### Band gaps of crystals of space group Cmc2_1

Using revPBE as implemented in GPAW 26.7.0, we computed the band gaps of 6 crystals of space group Cmc2_1, and the table shows them side by side. The atomic positions and cell shapes were taken from PBEsol relaxations done beforehand. No calculation is behind the mean atomic mass. The formula of each crystal determines it.

```
crystal   mean atomic mass (u)  band gap (eV)
Si2N2O                      20          5.279
Mg3Hf2O7                    45          4.719
Mg3Ti2O7                    23          2.983
MnS                         43          1.303
BaCuF4                      46          0.000
MoP2                        53          0.000
```

Crystals with a larger band gap tend to have a lower mean atomic mass. The rule does not hold for every pair. Mg3Hf2O7 has a larger band gap than Mg3Ti2O7 (4.719 eV against 2.983 eV), yet a higher mean atomic mass (45 u against 23 u). The 3 crystals that contain oxygen have a mean band gap of 4.327 eV, against 0.434 eV for the rest.